The table lists mean nearest-neighbour distance, shear modulus, formation energy and bulk modulus for 7 crystals of three elements. All values were calculated with MACE-MPA-0+D3(BJ) in MACE.

```
crystal    structure  mean nearest-neighbour distance (Å)  shear modulus (GPa)  formation energy (eV/atom)  bulk modulus (GPa)
MgZnBr4         P2/m                                 2.64                 13.2                       −1.45                  24
Li2PdH4       I4/mmm                                 1.80                 15.6                       −0.38                  34
Al3Ga5Se8       P3m1                                 2.45                 20.8                       −0.64                  37
LaYS3           P3m1                                 2.78                 17.6                       −2.20                  67
Ga5AsP4          R3m                                 2.37                 40.4                       −0.39                  83
TeSeO6        P2_1/c                                 1.85                 86.9                       −0.69                 121
PaYO4       I4_1/amd                                 2.31                 75.7                       −3.96                 204
```

86.9 GPa for TeSeO6 is the highest shear modulus listed. The lowest is 13.2 GPa, for MgZnBr4. Crystals with a higher bulk modulus mostly have a higher shear modulus as well. The tendency does not always hold. For LaYS3, the bulk modulus is higher than for Al3Ga5Se8 (67 GPa against 37 GPa), and still its shear modulus is lower (17.6 GPa against 20.8 GPa).